### Computed defect formation energy, maximum shift of a host atom, outward shift of the neighbours and density of states near the Fermi level for tantalum vacancies

I've put the defect formation energy, maximum shift of a host atom, outward shift of the neighbours and density of states near the Fermi level of 10 tantalum vacancies into the table below. The figures come from PBEsol calculations run in VASP.

| crystal | crystal structure | defect | defect formation energy (eV) | max. shift of a host atom (Å) | mean outward shift of neighbours (Å) | DOS within 0.4 eV of the Fermi level (states/eV per atom) |
|---|---|---|---|---|---|---|
| Ta3SnS6 | P6_3/mcm | Ta vacancy (site 2 of 2), cell of 39 atoms | 5.283 | 0.46 | 0.222 | 0.35 |
| Zr3Ta3Al2C4 | P-3m1 | Ta vacancy (6-fold site), cell of 35 atoms | 7.576 | 0.09 | 0.091 | 0.38 |
| TaNiSi | half-Heusler | Ta vacancy, cell of 23 atoms | −0.510 | 0.08 | 0.040 | 0.40 |
| HfTa2C3 | P-3m1 | Ta vacancy (site 2 of 3), cell of 47 atoms | 4.963 | 0.07 | 0.038 | 0.27 |
| TaNbN2 | P-6 | Ta vacancy (3-fold site), cell of 35 atoms | 4.942 | 0.03 | 0.034 | 0.22 |
| Ta3Ni2Si | Fd-3m | Ta vacancy, cell of 23 atoms | 2.676 | 0.07 | −0.031 | 0.87 |
| TaVC2 | P4/mmm | Ta vacancy, cell of 31 atoms | 5.283 | 0.12 | −0.035 | 0.42 |
| TaRu3 | Cu3Au type | Ta vacancy, cell of 31 atoms | 4.736 | 0.10 | −0.102 | 1.15 |
| Ta5Si3 | P6_3/mcm | Ta vacancy (8-fold site), cell of 31 atoms | 1.927 | 0.11 | −0.102 | 0.67 |
| Ta3Nb | Fm-3m | Ta vacancy (next to 8 Ta), cell of 31 atoms | 3.104 | 0.13 | −0.133 | 1.22 |

If you compare two crystals, the one with the higher density of states near the Fermi level usually has the smaller outward shift of the neighbours. The Ta vacancy in Zr3Ta3Al2C4 has a higher density of states near the Fermi level than the Ta vacancy in TaNbN2 (0.38 states/eV per atom against 0.22 states/eV per atom), but its outward shift of the neighbours, 0.091 Å, is larger than that of the Ta vacancy in TaNbN2, 0.034 Å. The outward shift of the neighbours is largest for the Ta vacancy in Ta3SnS6, at 0.222 Å, and smallest for the Ta vacancy in Ta3Nb, at −0.133 Å. All defects here are neutral, with energies given for exchange of atoms with the pure elements.